Point defects in crystals that contain chlorine: calculated maximum atomic spin moment, maximum gap near the Fermi level, change in volume per atom and distance to the site's neighbours

We calculate the maximum atomic spin moment, maximum gap near the Fermi level, change in volume per atom and distance to the site's neighbours of 8 point defects in crystals that contain chlorine with PBE, using VASP, and collect the results in the table below.

| crystal | crystal structure | defect | max. spin moment of an atom (μB) | max. gap near the Fermi level (eV) | change in volume (%) | mean distance to neighbours (Å) |
|---|---|---|---|---|---|---|
| MnNiCl4 | Cmmm | Li-doped, cell of 24 atoms | 4.22 | 0.211 | 0.8 | 2.540 |
| Cs2PtCl6 | Fm-3m | Te-doped, cell of 36 atoms | 0.47 | 0.516 | 0.8 | 2.633 |
| Rb2CaSnCl6 | R3 | Sr-doped, cell of 30 atoms | 0.38 | 2.006 | 1.0 | 2.930 |
| Na4BrCl3 | Immm | 8.33% Se, −0.75% biaxial strain in the (100) plane | 0.48 | 3.248 | 0.8 | 2.948 |
| SrCl2 | fluorite | 6.25% Se | 0.44 | 4.076 | 1.4 | 3.123 |
| CaClF | Pmmn | 12.5% Se, +1.2% biaxial strain in the (100) plane | 0.49 | 3.811 | 0.9 | 3.217 |
| KNaCl2 | P4/mmm | Te-doped, cell of 32 atoms | 0.44 | 2.872 | 3.2 | 3.247 |
| CsCl | CsCl type | Se-doped, cell of 32 atoms | 0.49 | 3.731 | 1.2 | 3.719 |

In general, a larger distance to the site's neighbours goes with a larger change in volume per atom in this table. The tendency breaks for Na4BrCl3 with 8.33% Se and Sr-doped Rb2CaSnCl6. With 2.948 Å against 2.930 Å, the distance to the site's neighbours of Na4BrCl3 with 8.33% Se is larger, yet its change in volume per atom (0.8 %) is smaller than that of Sr-doped Rb2CaSnCl6 (1.0 %). Of all entries, Se-doped CsCl shows the largest distance to the site's neighbours (3.719 Å) and Li-doped MnNiCl4 the smallest (2.540 Å).